Crystals that contain tin: calculated density of states near the Fermi level, formation energy and maximum atomic spin moment

This table collects our PBEsol results for the density of states near the Fermi level, formation energy and maximum atomic spin moment of 8 crystals that contain tin. We run all calculations in GPAW.

| crystal | DOS within 0.2 eV of the Fermi level (states/eV per atom) | formation energy (eV/atom) | max. spin moment of an atom (μB) |
|---|---|---|---|
| CoNi4AgSn2 (R3m) | 0.96 | 0.0107 | 0.77 |
| GaFe6Sn (P4/mmm) | 0.53 | −0.0432 | 2.30 |
| Ti2Sn2Pb3C3 (P3m1) | 0.75 | 1.0108 | 1.01 |
| Sr2RuSnO6 (I4/m) | 0.50 | −2.0446 | 1.38 |
| Co3Sn2SeS (R3m) | 0.51 | −0.3642 | 0.31 |
| V2SnPbO6 (Fm-3m) | 0.35 | −1.8772 | 0.29 |
| Fe3Ni3Sn2 (P-6m2) | 0.84 | −0.0675 | 2.17 |
| CoNiCuSn (F-43m) | 0.88 | 0.0340 | 0.43 |

The density of states near the Fermi level ranges from 0.35 states/eV per atom for V2SnPbO6 to 0.96 states/eV per atom for CoNi4AgSn2. In most cases, a higher formation energy goes with a higher density of states near the Fermi level.

Ti2Sn2Pb3C3 and CoNi4AgSn2 go against this tendency: Ti2Sn2Pb3C3 has the higher formation energy (1.0108 eV/atom against 0.0107 eV/atom), yet its density of states near the Fermi level is lower, 0.75 states/eV per atom against 0.96 states/eV per atom. The mean density of states near the Fermi level comes to 0.89 states/eV per atom for the 3 crystals that contain nickel and to 0.53 states/eV per atom for the others.